Sheets that contain sulfur: calculated band gap and mean nearest-neighbour distance

Using VASP at the LDA level, we calculated the band gap and mean nearest-neighbour distance of 14 sheets that contain sulfur. The results are tabulated below.

```
crystal               form  band gap (eV)  mean nearest-neighbour distance (Å)
Sb8TeS11      single layer          0.894                                2.530
Ta3TeSeS4     single layer          0.000                                2.489
NbInS3        single layer          0.000                                2.382
Ti4Te3SeS4    single layer          0.000                                2.473
NiSBr         single layer          0.000                                2.258
Ti2TeSeS2     single layer          0.000                                2.446
TaMoSeS3      single layer          0.000                                2.423
GeSeS             4 layers          0.000                                2.456
TaWS4         single layer          0.000                                2.405
TaMoS4        single layer          0.000                                2.403
Al2Ga2TeSeS2  single layer          1.190                                2.392
LuSBr         single layer          2.702                                2.639
VS2               2 layers          0.000                                2.307
WS2               5 layers          0.904                                2.391
```

In terms of mean nearest-neighbour distance, the extremes are LuSBr (2.639 Å) and NiSBr (2.258 Å). There is no obvious connection between the mean nearest-neighbour distance and the band gap of these crystals. A near-identical mean nearest-neighbour distance, 2.403 Å for TaMoS4 and 2.392 Å for Al2Ga2TeSeS2, does not bring a similar band gap. The values are 0.000 eV and 1.190 eV.